## Crystals that contain nitrogen compared by band gaps

Below are 13 crystals that contain nitrogen. Their band gaps were calculated using MGGAC as implemented in VASP 6.6.1. The geometries used here come from an earlier relaxation with r2SCAN. The mean atomic mass column is derived from the formula and is not a result of the runs.

```
crystal,structure,mean atomic mass (u),band gap (eV)
WN,WC type,98.9,0.00
Lu2YAlN,P4/mmm,96.0,0.00
WMoN2,P-6m2,77.0,0.00
MgHfN2,R-3m,57.7,1.85
MoN,WC type,55.0,0.00
MoN,NiAs type,55.0,0.00
ZnSnN2,R-3m,53.0,1.51
ZnGeN2,R-3m,41.5,1.75
Al2GaInN4,Amm2,36.8,2.40
TiZnN2,P3m1,35.3,1.56
Al2GaPN2,Cm,30.4,0.80
CuCSN,P6_3mc,30.4,2.35
AlN,wurtzite,20.5,5.46
```

The mean band gap is 0.00 eV for the 3 crystals that contain molybdenum and 1.77 eV for the others. The band gap generally runs against the mean atomic mass: where one is higher, the other is usually smaller. The tendency does not hold for MgHfN2 against Al2GaPN2: the mean atomic mass is higher for MgHfN2 (57.7 u against 30.4 u), whereas its band gap is larger (1.85 eV against 0.80 eV).